### Point defects in crystals that contain oxygen: calculated gap between filled and empty levels, change in volume per atom and maximum atomic spin moment

Gathered in the table are 14 point defects in crystals that contain oxygen, together with their gap between filled and empty levels, change in volume per atom and maximum atomic spin moment as calculated with the unnamed code using r2SCAN+rVV10.

| crystal | crystal structure | defect | gap between filled and empty levels (eV) | change in volume (%) | max. spin moment of an atom (μB) |
|---|---|---|---|---|---|
| In2Ge2O7 | Fd-3m | Ga-doped, cell of 44 atoms | 0.0 | 0.7 | 0.074 |
| Ba4Zr3O10 | I4/mmm | Na-doped, cell of 34 atoms | 0.0 | -0.7 | 0.106 |
| CsLiMoO4 | F-43m | Mg-doped, cell of 28 atoms | 0.0 | 2.5 | 0.107 |
| NbInO4 | P2/c | Zn-doped, cell of 24 atoms | 0.0 | -1.5 | 0.132 |
| Y2ZnNiO6 | R-3 | Al-doped, cell of 40 atoms | 0.0 | -0.9 | 0.370 |
| ThSeO | P4/nmm | As-doped, cell of 24 atoms | 0.0 | 0.3 | 0.411 |
| LuScAl2O6 | P-3m1 | N-doped, cell of 30 atoms | 0.0 | 0.7 | 0.483 |
| CuSiO3 | Pmma | 25% Al | 0.0 | -1.3 | 0.568 |
| TaNO | C2/m | Pb-doped, cell of 48 atoms | 0.7 | 1.7 | 0.597 |
| Ga2O3 | C2/m | 12.5% Ni | 0.5 | -1.0 | 0.881 |
| Nb2O5 | C2/c | Cu-doped, cell of 42 atoms | 0.6 | -0.5 | 1.083 |
| ZrO2 | P2_1/c | 25% Ru | 0.2 | -1.6 | 1.251 |
| BaNiO2 | Cmcm | Fe-doped, cell of 32 atoms | 0.0 | 0.3 | 2.381 |
| MgO | rock salt | Cr-doped, cell of 54 atoms | 1.1 | 0.6 | 3.312 |

In most of these crystals a larger gap between filled and empty levels is matched by a larger maximum atomic spin moment, although this holds as a tendency rather than a rule. A counterexample is provided by Pb-doped TaNO, whose gap between filled and empty levels is larger than that of Fe-doped BaNiO2 (0.7 eV against 0.0 eV) while its maximum atomic spin moment is smaller (0.597 μB against 2.381 μB). At one end of the range of maximum atomic spin moments stands Cr-doped MgO with 3.312 μB, at the other Ga-doped In2Ge2O7 with 0.074 μB.